## Results for crystals of space group P2/m: volume per atom, formation energy and density

For 7 crystals of space group P2/m, the volume per atom, formation energy and density were calculated with SevenNet at the SevenNet-0 level. The results are given in the table. The mean atomic mass was determined from the formula of each crystal, not from the calculations.

```
crystal     volume per atom (Å³)  mean atomic mass (u)  formation energy (eV/atom)  density (g/cm³)
Mg3CdO4                     10.8                  31.2                       -2.24             4.81
BaSrHfSnO6                  14.4                  61.8                       -2.83             7.14
MnCu5                       12.0                  62.1                        0.09             8.57
MnCoAs4                     15.7                  68.9                       -0.33             7.29
FeNi2Pt                     12.4                  92.1                       -0.04            12.30
Mn5Pd3Pt2                   15.2                  98.4                       -0.26            10.73
TiW3                        16.1                 149.8                       -0.21            15.46
```

A larger volume per atom is, in most cases, accompanied by a higher mean atomic mass. Not every pair fits. For BaSrHfSnO6 the volume per atom is 14.4 Å³ and the mean atomic mass is 61.8 u. For MnCu5 they are 12.0 Å³ and 62.1 u. The mean atomic mass of BaSrHfSnO6 is lower, although its volume per atom is larger.